# Summary of outward shift of the neighbours, defect formation energy and maximum shift of a host atom for point defects in crystals that contain carbon

This table holds calculated outward shift of the neighbours, defect formation energy and maximum shift of a host atom for 10 point defects in crystals that contain carbon, obtained with PBEsol in VASP.

```
crystal    crystal structure                                           defect  mean outward shift of neighbours (Å)  defect formation energy (eV)  max. shift of a host atom (Å)
MgPbSeC                  R3m               C-on-Se antisite, cell of 28 atoms                                 −0.41                         3.623                           0.49
SiC                NiAs type                     Si vacancy, cell of 35 atoms                                  0.06                         2.666                           0.43
CaCO3                   R-3c                      O vacancy, cell of 29 atoms                                 −0.30                         4.959                           0.33
SiSnC2                  P3m1       C vacancy (next to 4 Si), cell of 31 atoms                                  0.05                         2.816                           0.20
Hf2TaC3                 Immm        C vacancy (site 2 of 2), cell of 29 atoms                                  0.08                         1.156                           0.15
ZrTa7C8               I4/mmm       Ta vacancy (site 2 of 3), cell of 31 atoms                                  0.02                         4.630                           0.08
HfC                rock salt                      C vacancy, cell of 31 atoms                                  0.07                         1.399                           0.07
Zr2Hf2C3N               R-3m       C vacancy (next to 6 Zr), cell of 31 atoms                                  0.06                         1.503                           0.07
Nb2CN                   Imma  N-on-C antisite (site 2 of 2), cell of 32 atoms                                  0.05                        −1.252                           0.06
ZrTa2C3                P-3m1              Ta-on-Zr antisite, cell of 24 atoms                                 −0.05                         0.765                           0.05
```

Where the defect formation energy was higher, the maximum shift of a host atom was usually larger too. The Ta vacancy in ZrTa7C8 and the Si vacancy in SiC went against this. The Ta vacancy in ZrTa7C8 had the higher defect formation energy, 4.630 eV against 2.666 eV, but its maximum shift of a host atom, 0.08 Å, was smaller than the 0.43 Å of the Si vacancy in SiC. Averaged over the 3 crystals that contain zirconium, the maximum shift of a host atom was 0.07 Å, compared with 0.25 Å for the others. The defects carried no charge. Their energies assumed atoms were exchanged with the pure elements.